What follows is a table of 15 boron vacancies with their outward shift of the neighbours and maximum shift of a host atom, each value calculated with PBE in VASP.

| crystal | crystal structure | defect | mean outward shift of neighbours (Å) | max. shift of a host atom (Å) |
|---|---|---|---|---|
| B2AsN | P-4m2 | B vacancy, cell of 31 atoms | 0.36 | 0.36 |
| AlB7N8 | Cm | B vacancy (site 3 of 7), cell of 47 atoms | 0.19 | 0.25 |
| B8PN7 | Cm | B vacancy (site 3 of 8), cell of 47 atoms | 0.18 | 0.21 |
| BN | wurtzite | B vacancy, +2.4% biaxial strain in the (0001) plane, cell of 47 atoms | 0.17 | 0.19 |
| GaB5PN5 | P3m1 | B vacancy (site 2 of 5), cell of 47 atoms | 0.17 | 0.22 |
| LiBC | P6_3/mmc | B vacancy, cell of 53 atoms | 0.17 | 0.17 |
| NbBO4 | I4_1/amd | B vacancy, cell of 35 atoms | 0.09 | 0.09 |
| GaBO3 | R-3c | B vacancy, cell of 39 atoms | 0.06 | 0.06 |
| TaWB2 | R-3m | B vacancy, cell of 27 atoms | 0.05 | 0.07 |
| B2PN | P-4m2 | B vacancy, cell of 31 atoms | 0.04 | 0.30 |
| BP | I-4m2 | B vacancy, +1.6% biaxial strain in the (001) plane, cell of 31 atoms | 0.03 | 0.05 |
| OsB2 | Pmmn | B vacancy, cell of 23 atoms | -0.07 | 0.09 |
| AlB4Sb5 | Imm2 | B vacancy (site 2 of 2), cell of 29 atoms | -0.10 | 0.24 |
| InBSbP | R3m | B vacancy, cell of 27 atoms | -0.74 | 0.74 |
| Na3BN2 | P2_1/c | B vacancy, cell of 23 atoms | -0.80 | 1.76 |

Between the outward shift of the neighbours and the maximum shift of a host atom I can see no clear relation in this table. The B vacancy in Na3BN2 comes out with the largest maximum shift of a host atom in the table (1.76 Å), and the B vacancy in BP with the smallest maximum shift of a host atom (0.05 Å).